Calculated Poisson's ratio, shear modulus, degree of spin polarisation near the Fermi level and maximum atomic spin moment for crystals of space group Pm-3m

The table lists the Poisson's ratio, shear modulus, degree of spin polarisation near the Fermi level and maximum atomic spin moment of 6 crystals of space group Pm-3m, all calculated with PBEsol in VASP.

| crystal | Poisson's ratio | shear modulus (GPa) | degree of spin polarisation (%) | max. spin moment of an atom (μB) |
|---|---|---|---|---|
| CdCo3O4 | 0.45 | 18.3 | 87.8 | 2.6 |
| ZnFe3C | 0.29 | 118.5 | 71.7 | 1.4 |
| Co3PbN | 0.32 | 72.2 | 22.8 | 0.9 |
| GaCo3N | 0.31 | 107.5 | 21.2 | 0.8 |
| ZnCo3C | 0.28 | 125.8 | 54.3 | 0.4 |
| CeIr3B | 0.38 | 60.3 | 38.5 | 0.2 |

The order by shear modulus is the order by Poisson's ratio read backwards, for every crystal listed. No crystal in the table exceeds the Poisson's ratio of CdCo3O4, and none falls below that of ZnCo3C.